### Elastic constant C33, elastic constant C12 and minimum direct gap for crystals of space group R-3m that contain oxygen: calculated values

The table below lists elastic constant C33, elastic constant C12 and minimum direct gap for 6 crystals of space group R-3m that contain oxygen, all calculated with LDA in SIESTA 5.4.2.

```
crystal	C33 (GPa)	C12 (GPa)	minimum direct gap (eV)
Na3LiO2	63	29.08	1.1
YAgO2	290	68.29	3.0
InAgO2	354	80.40	1.1
Mg2ZnCdO4	326	110.67	2.0
LiAu3O2	134	112.31	1.1
LiCu3O2	127	116.86	1.3
```

At one end of the elastic constant C12 range we find LiCu3O2 with 116.86 GPa, and at the other end Na3LiO2 with 29.08 GPa. Sorting the table by elastic constant C12 does not bring the minimum direct gap into any clear order. Mg2ZnCdO4 and LiAu3O2 have nearly the same elastic constant C12 (110.67 GPa and 112.31 GPa), but clearly different minimum direct gaps: 2.0 eV against 1.1 eV.